The table below gives the volume per atom, Poisson's ratio, Debye temperature and shear modulus for 15 crystals of three elements. All numbers come from PET-OMat-S calculations run in UPET 0.3.1.

| crystal | volume per atom (Å³) | Poisson's ratio | elastic Debye temperature (K) | shear modulus (GPa) |
|---|---|---|---|---|
| Sc2FeSe4 (spinel) | 23.975 | 0.381 | 216.2 | 16 |
| RbLaSi4 (C222_1) | 23.878 | 0.311 | 286.3 | 24 |
| Sc2Ag2Sn (P4/mbm) | 20.996 | 0.306 | 273.9 | 35 |
| Zn2NiCu (Pmmm) | 12.467 | 0.356 | 319.1 | 41 |
| TiWSi2 (R-3m) | 16.113 | 0.349 | 329.3 | 46 |
| Ni2CN (P4/mmm) | 8.399 | 0.384 | 485.4 | 61 |
| Ta3NbW4 (Pmmm) | 17.115 | 0.362 | 267.2 | 70 |
| Al4FeOs (Pmc2_1) | 13.661 | 0.283 | 447.4 | 74 |
| VCoSi (half-Heusler) | 13.271 | 0.284 | 572.2 | 96 |
| NiCuIr (P3m1) | 12.696 | 0.303 | 377.1 | 96 |
| CrMoSi2 (P2_1) | 13.399 | 0.278 | 545.1 | 96 |
| NbWMo2 (C2/m) | 16.431 | 0.324 | 375.1 | 97 |
| Ta2NbSi6 (C222) | 14.727 | 0.209 | 545.6 | 129 |
| NiRhRu2 (Pmmm) | 13.176 | 0.272 | 486.7 | 138 |
| Zr2HfN3 (P6_3/mmc) | 12.008 | 0.252 | 561.1 | 140 |

Crystals with a higher shear modulus tend to have a higher Debye temperature as well. This is a general trend and not a strict rule. Comparing NiRhRu2 and VCoSi shows an exception. The shear modulus is higher for NiRhRu2 (138 GPa) than for VCoSi (96 GPa). The Debye temperature, however, is lower for NiRhRu2 (486.7 K) than for VCoSi (572.2 K). Of all crystals in the table, VCoSi has the highest Debye temperature, at 572.2 K. Sc2FeSe4 has the lowest Debye temperature, at 216.2 K.